# Minimum direct gap, formation energy and mean nearest-neighbour distance of crystals of space group P3m1, calculated values

For 9 crystals of space group P3m1, the minimum direct gap, formation energy and mean nearest-neighbour distance given below were calculated at the rev-vdW-DF2 level using VASP 6.6.1. Mean atomic mass is included as a quantity fixed by the formula, independent of the calculations.

\begin{tabular}{lrrrr}
\hline
crystal & minimum direct gap (eV) & formation energy (eV/atom) & mean atomic mass (u) & mean nearest-neighbour distance (Å) \\
\hline
YGeSb3Te7 & 0.43 & -0.385 & 118.33 & 3.02 \\
YAlBN3 & 0.97 & -0.677 & 28.12 & 1.85 \\
Sn2Se3S & 0.84 & -0.375 & 84.40 & 2.70 \\
ZrSn3Se4S4 & 0.72 & -0.673 & 74.29 & 2.65 \\
HfSn2SeS5 & 1.13 & -0.879 & 72.80 & 2.59 \\
Zr2Se3S & 0.88 & -1.453 & 75.24 & 2.65 \\
PtSnSe2S2 & 1.11 & -0.397 & 89.31 & 2.55 \\
ZrHfSnSe6 & 0.87 & -1.015 & 95.81 & 2.70 \\
Hf2SeS3 & 1.32 & -1.627 & 88.69 & 2.56 \\
\hline
\end{tabular}

Minimum direct gap and mean nearest-neighbour distance broadly run against each other in this set, with a larger minimum direct gap usually matched by a smaller mean nearest-neighbour distance. The tendency does not hold for HfSn2SeS5 compared with YAlBN3. Although the minimum direct gap of HfSn2SeS5 is larger, 1.13 eV as opposed to 0.97 eV, its mean nearest-neighbour distance of 2.59 Å is larger than the 1.85 Å of YAlBN3. A further exception concerns ZrHfSnSe6 and ZrSn3Se4S4. ZrHfSnSe6 has the larger minimum direct gap (0.87 eV against 0.72 eV), yet its mean nearest-neighbour distance (2.70 Å) is larger than that of ZrSn3Se4S4 (2.65 Å). Averaged over the 3 crystals that contain hafnium, the minimum direct gap is 1.11 eV. For the remaining crystals the mean is 0.82 eV.